## Comparing minimum optical phonon frequency, formation energy, effective hole mass and mean nearest-neighbour distance in crystals of three elements

Using the unnamed code with r2SCAN+D3(BJ), the minimum optical phonon frequency, formation energy, effective hole mass and mean nearest-neighbour distance were calculated for 9 crystals of three elements. The table below shows what came out.

| crystal | min. optical phonon at Γ (cm⁻¹) | formation energy (eV/atom) | hole mass (mₑ) | mean nearest-neighbour distance (Å) |
|---|---|---|---|---|
| Sc2ReO5 (P4/n) | -37.9 | -2.925 | 1.697 | 1.9774 |
| WTeSe (P-6m2) | 22.3 | -0.318 | 0.626 | 2.6269 |
| CdH6C2 (P2_1/c) | 24.2 | -0.045 | 1.371 | 1.2066 |
| MgGa2Se4 (R-3m) | 35.9 | -0.924 | 0.700 | 2.4050 |
| As3PS6 (Pm) | 41.6 | -0.148 | 0.564 | 2.2436 |
| SiGeS4 (I4_1/a) | 42.2 | -0.620 | 0.939 | 2.1578 |
| KNa2Cl3 (Immm) | 77.3 | -2.181 | 1.511 | 2.8045 |
| ScInN2 (Pmn2_1) | 99.8 | -1.015 | 1.083 | 2.1059 |
| LuNbO4 (I4_1/a) | 106.7 | -3.454 | 2.026 | 1.9418 |

Comparing any two crystals in the table, the one with the higher formation energy will usually have the smaller effective hole mass. This is a general pattern rather than a rule without exceptions. We can see an exception when we compare CdH6C2 with MgGa2Se4. CdH6C2 has the higher formation energy (-0.045 eV/atom against -0.924 eV/atom), and yet its effective hole mass of 1.371 mₑ is larger than the 0.700 mₑ of MgGa2Se4. The crystal with the largest effective hole mass is LuNbO4 (2.026 mₑ), and the one with the smallest effective hole mass is As3PS6 (0.564 mₑ). Some frequencies in the table are listed as negative. This is the usual way to show an imaginary frequency, and it means the structure in this form is not stable.